**Sheets that contain gallium: mean nearest-neighbour distance, interlayer binding energy and layer spacing**

Below are the mean nearest-neighbour distance, interlayer binding energy and layer spacing of 8 sheets that contain gallium. We calculated them with MACE-MPA-0+D3(BJ), using MACE.

| crystal | form | mean nearest-neighbour distance (Å) | binding energy of the two layers (J/m²) | layer spacing (Å) |
|---|---|---|---|---|
| GaInTeSe | turned 180°, Te over a hollow | 2.636 | 0.28 | 8.26 |
| GaInSe2 | turned 180°, Se over a hollow | 2.579 | 0.30 | 8.14 |
| GaTe | parallel, Te over Te | 2.562 | 0.17 | 9.10 |
| GaInSeS | turned 180°, Se over S | 2.525 | 0.19 | 8.64 |
| Ga2TeSe | parallel, Te over Se | 2.512 | 0.20 | 8.90 |
| GaSe | turned 180°, Se over Ga | 2.457 | 0.32 | 8.14 |
| GaInS2 | turned 180°, S over In | 2.452 | 0.34 | 8.05 |
| Ga2SeS | turned 180°, S over a hollow | 2.409 | 0.29 | 7.89 |

Crystals with a higher interlayer binding energy tend to have a smaller layer spacing. The rule is not strict. GaSe and Ga2SeS break the pattern. With 0.32 J/m² against 0.29 J/m², GaSe has the higher interlayer binding energy. Its layer spacing of 8.14 Å is larger than the 7.89 Å of Ga2SeS. Of all the crystals here, GaTe has the largest layer spacing: 9.10 Å. At the other end sits Ga2SeS, with 7.89 Å. 3 crystals in the table contain tellurium. Their mean layer spacing is 8.75 Å. The rest average 8.17 Å.